Surface energy, mean nearest-neighbour distance and density of states near the Fermi level across films with (0001) faces that contain titanium

Using VASP with PBEsol, we calculated the surface energy, mean nearest-neighbour distance and density of states near the Fermi level of 8 films with (0001) faces that contain titanium. The table summarises these values.

| crystal | crystal structure | film | surface energy (J/m²) | mean nearest-neighbour distance (Å) | DOS within 0.2 eV of the Fermi level (states/eV per atom) |
|---|---|---|---|---|---|
| TiOF(0001) | R-3m | 11.5 Å | 0.2 | 2.0865 | 0.72 |
| TiCoO3(0001) | R-3 | 13.8 Å | 0.9 | 1.8875 | 0.68 |
| Ti3Pb(0001) | P6_3/mmc | 7.1 Å | 1.7 | 2.8480 | 2.00 |
| Ti3Ag(0001) | P6_3/mmc | 7.2 Å | 1.9 | 2.7825 | 1.85 |
| Ti3In(0001) | P6_3/mmc | 7.1 Å | 1.9 | 2.8473 | 2.22 |
| TiNi3(0001) | P6_3/mmc | 18.5 Å | 2.4 | 2.4573 | 0.41 |
| Ti(0001) | P6/mmm | 15.8 Å | 2.7 | 2.6661 | 1.18 |
| TiW2(0001) | CdI2 type | 8.2 Å | 3.9 | 2.5714 | 0.95 |

There is a general tendency for the mean nearest-neighbour distance to be larger in crystals whose density of states near the Fermi level is higher. Not every pair follows this. Although TiOF(0001) has a higher density of states near the Fermi level than TiNi3(0001) (0.72 states/eV per atom against 0.41 states/eV per atom), its mean nearest-neighbour distance is smaller (2.0865 Å against 2.4573 Å). Ti3Pb(0001) has the largest mean nearest-neighbour distance of the table, 2.8480 Å. At the other end is TiCoO3(0001), with 1.8875 Å.